### Change in volume per atom and distance to the site's neighbours across a set of point defects in crystals that contain indium

Here we look at 10 point defects in crystals that contain indium. For each one, the change in volume per atom and distance to the site's neighbours were computed with PBEsol, using the unnamed code, and the results are collected in the table.

```
crystal     crystal structure                                                                defect  change in volume (%)  mean distance to neighbours (Å)
In4Ag3                   Amm2                                                                25% Cd                  -2.5                             3.06
AlGaIn2Sb4               P3m1  Zn-doped, −2.4% biaxial strain in the (0001) plane, cell of 32 atoms                  -0.6                             2.59
LuInPd                  P-62m                                                              16.7% Sn                  -0.3                             2.75
Al2In2S5O                  C2                                                              12.5% Sn                   0.7                             2.62
InSb                 wurtzite                                                              12.5% Cd                  -1.0                             2.77
GaIn4Sb5                  R3m                                                                20% Te                   3.7                             2.91
AlGaInP3                 P3m1                                            Mg-doped, cell of 24 atoms                   1.0                             2.49
In2AsP                   P3m1                                                              16.7% Si                  -0.4                             2.61
In2O3                    R-3c                                            Sn-doped, cell of 40 atoms                   0.6                             2.12
Li4In2CoCu                R3m                                            Ni-doped, cell of 32 atoms                  -1.6                             2.58
```

Scanning the distance to the site's neighbours column, you will find the largest value for In4Ag3 with 25% Cd, at 3.06 Å, and the smallest for Sn-doped In2O3, at 2.12 Å. For change in volume per atom and distance to the site's neighbours, this table shows no clear relation.